## Elastic constant C13, elastic constant C11 and mean nearest-neighbour distance across a set of crystals that contain nitrogen

The table below gives the elastic constant C13, elastic constant C11 and mean nearest-neighbour distance of 6 crystals that contain nitrogen, calculated with PET-OMAD-S in UPET.

```
crystal           C13 (GPa)  C11 (GPa)  mean nearest-neighbour distance (Å)
Li3TlH8N4 (I-4)          10      32.14                               1.3346
Ga3In2N5 (R3m)           86     261.05                               1.9937
Al2GaInBN5 (R3m)         93     181.24                               1.8228
Al3AsN2 (I-4m2)         117     178.70                               2.0182
GaInN2 (P4/nmm)         126     363.09                               2.1045
Ti5V2C2N5 (R3m)         182     490.99                               2.0818
```

Of all the crystals listed, Ti5V2C2N5 has the highest elastic constant C11 (490.99 GPa) and Li3TlH8N4 the lowest (32.14 GPa). You will see that elastic constant C11 and elastic constant C13 tend to rise together: where the elastic constant C11 is higher, the elastic constant C13 is mostly higher as well. A counterexample is Ga3In2N5, which has a higher elastic constant C11 than Al3AsN2 (261.05 GPa against 178.70 GPa) and still an elastic constant C13 that is lower (86 GPa against 117 GPa).